For 8 point defects in crystals that contain arsenic, we report the change in volume per atom and distance to the site's neighbours as obtained from calculations with PBEsol+D3, run in SIESTA 5.4.2.

```
crystal	crystal structure	defect	change in volume (%)	mean distance to neighbours (Å)
NaBeAs	P6_3/mmc	25% Cd	-1.9	2.939
Ga3SbAs2	P3m1	16.7% Sn	5.2	2.808
GaIn3SbAs3	Pmm2	16.7% Te, +1% biaxial strain in the (001) plane	3.1	2.811
In2AsN	Pmn2_1	25% S, +2.4% biaxial strain in the (001) plane	-0.4	2.669
Al2Ga3Sb4As	Imm2	12.5% Se	-1.1	2.580
Al2Ga5Sb4As3	R3m	25% Te	1.6	2.710
Mg2AsI	P3m1	25% Te, −0.75% biaxial strain in the (0001) plane	0.9	2.773
Ga3In3As5P	Pmm2	20% S	0.8	2.550
```

There is no evident connection between the change in volume per atom and the distance to the site's neighbours of the crystals listed here. The distance to the site's neighbours ranges from 2.550 Å for Ga3In3As5P with 20% S up to 2.939 Å for NaBeAs with 25% Cd.